HSE06 calculations in the unnamed plane-wave code gave the bulk modulus and density listed here for 11 crystals that contain tin.

| crystal | bulk modulus (GPa) | density (g/cm³) |
|---|---|---|
| Ti6AlSnC2 (Fm-3m) | 170 | 5.21 |
| AlCuSn (Ima2) | 82 | 6.57 |
| ZnCdSn2O6 (R3) | 188 | 7.18 |
| La2SnPbO2 (P4mm) | 63 | 7.41 |
| ScHfSn (P4/nmm) | 89 | 8.09 |
| CuAu2Sn3 (R-3c) | 82 | 10.37 |
| InNiAuSn (P3m1) | 101 | 10.38 |
| Rh7Sn (Fm-3m) | 261 | 12.30 |
| IrSn (P6/mmm) | 181 | 13.17 |
| NiAu2Sn (P4/mmm) | 137 | 14.20 |
| Au7Sn (Fm-3m) | 131 | 17.08 |

Sorting by bulk modulus gives no clear order in density.